**Crystals of space group P4/nmm, calculated bulk modulus, heat capacity at 300 K and shear modulus**

For 13 crystals of space group P4/nmm we calculated the bulk modulus, heat capacity at 300 K and shear modulus with PET-OMAD-S in UPET. The values are set out in the following table.

| crystal | bulk modulus (GPa) | isobaric heat capacity at 300 K (J/(K·mol of atoms)) | shear modulus (GPa) |
|---|---|---|---|
| BaAgTeF | 44.5 | 25.2 | 15.64 |
| BaAgSF | 56.5 | 24.5 | 27.88 |
| HfGeSe | 113.4 | 24.1 | 68.18 |
| KMgP | 30.4 | 23.7 | 20.26 |
| TiCu | 133.0 | 23.5 | 62.07 |
| TaSiBi | 120.5 | 23.4 | 71.44 |
| NaLiS | 35.6 | 23.0 | 25.49 |
| LiBeSb | 42.7 | 22.7 | 21.72 |
| TiSiSe | 117.2 | 22.5 | 78.42 |
| HfSiS | 136.4 | 22.3 | 86.94 |
| HfSiO | 183.1 | 21.6 | 107.68 |
| TaWN | 320.7 | 20.8 | 162.52 |
| VRuN | 296.6 | 20.3 | 152.49 |

The highest heat capacity at 300 K belongs to BaAgTeF (25.2 J/(K·mol of atoms)) and the lowest to VRuN (20.3 J/(K·mol of atoms)). The data suggest that the heat capacity at 300 K is generally lower for crystals with a higher shear modulus. HfGeSe and LiBeSb are an exception: the shear modulus of HfGeSe is higher (68.18 GPa against 21.72 GPa), but its heat capacity at 300 K of 24.1 J/(K·mol of atoms) is higher than that of LiBeSb (22.7 J/(K·mol of atoms)).